**Minimum direct gap and effective hole mass for a set of crystals with the wurtzite structure**

The following values of minimum direct gap and effective hole mass were computed for 15 crystals with the wurtzite structure. All calculations were performed with WC in FLEUR. The crystal structures had been relaxed with PBEsol before these calculations were made.

```
crystal  minimum direct gap (eV)  hole mass (mₑ)
BP                         2.724           0.365
MgO                        3.368           0.965
CdSe                       0.515           0.159
LiBr                       4.841           1.051
MgS                        3.303           0.680
BN                         8.235           0.707
BeS                        5.021           0.580
ZnS                        2.122           0.423
MgSe                       2.502           0.522
ZnO                        0.702           0.403
GeC                        2.814           0.461
AlN                        4.109           0.659
MgTe                       2.377           0.444
CdS                        1.060           0.322
SiC                        3.881           0.722
```

- On the whole, a larger minimum direct gap is accompanied by a larger effective hole mass, though some exceptions occur.
- An exception to this is found in BeS and MgO. The minimum direct gap of BeS is larger (5.021 eV against 3.368 eV), yet its effective hole mass is smaller, at 0.580 mₑ compared with 0.965 mₑ.
- At one end of the range lies BN, whose minimum direct gap of 8.235 eV is the largest in the table. At the other end lies CdSe, with 0.515 eV.
- If one element is taken down its group as in MgO 3.368 eV, MgS 3.303 eV, MgSe 2.502 eV, MgTe 2.377 eV, each step is accompanied by a fall in minimum direct gap.